The table below lists the work function and density of states near the Fermi level of 10 films that contain nickel, all calculated with LDA in GPAW 26.7.0. The atomic positions and cell shapes come from an earlier relaxation with PBEsol.

| crystal | crystal structure | film | work function (eV) | DOS within 0.2 eV of the Fermi level (states/eV per atom) |
|---|---|---|---|---|
| Ni2PdPt(001) | – | 9 Å, Pt at the surface | 5.762 | 1.65 |
| FeCo2NiB4(010) | – | 8 Å, Ni at the surface | 5.392 | 0.69 |
| AlGaNi2(110) | – | 8 Å, Ga at the surface | 5.045 | 0.53 |
| Ni2Pt2Si3Ge(010) | – | 11 Å, Ge at the surface | 4.939 | 0.39 |
| Ti5Ni3Pt2(010) | – | 10 Å, Pt at the surface | 4.917 | 1.17 |
| NiSi2(111) | fluorite | 9.3 Å | 4.676 | 0.33 |
| Al4Ni3(001) | C2/m | 13.6 Å | 4.600 | 0.53 |
| AlNi2Pt2Si3(010) | – | 11 Å, Al at the surface | 4.385 | 0.44 |
| AlNi3Si2(100) | – | 8 Å, Al at the surface | 4.324 | 0.54 |
| KNi2Se2(100) | I4/mmm | 7.7 Å | 4.051 | 1.03 |

Whatever the density of states near the Fermi level, the work function seems to go its own way in this table. Split the table in two. The 4 crystals that contain silicon average 0.43 states/eV per atom in density of states near the Fermi level, the others 0.93 states/eV per atom. Ni2PdPt(001) has the highest density of states near the Fermi level in the table, at 1.65 states/eV per atom, and NiSi2(111) the lowest, at 0.33 states/eV per atom.